For 6 crystals that contain nitrogen, the table gives the volume per atom and density of states near the Fermi level as we calculate them with HSE12, using the unnamed plane-wave code.

| crystal | structure | volume per atom (Å³) | DOS within 0.2 eV of the Fermi level (states/eV per atom) |
|---|---|---|---|
| VW2N3 | R32 | 9.44 | 0.4 |
| VMo2N3 | R32 | 9.29 | 0.4 |
| MoN | P6_3/mmc | 9.72 | 0.2 |
| Ta2N | P-31m | 13.16 | 0.2 |
| NbN | WC type | 10.62 | 0.0 |
| Ta2VN3 | R32 | 9.93 | 0.0 |

Crystals with a higher density of states near the Fermi level mostly have a smaller volume per atom. The tendency does not hold for Ta2N and Ta2VN3. Although Ta2N has the higher density of states near the Fermi level of the two, 0.2 states/eV per atom against 0.0 states/eV per atom, its volume per atom of 13.16 Å³ is larger than the 9.93 Å³ of Ta2VN3.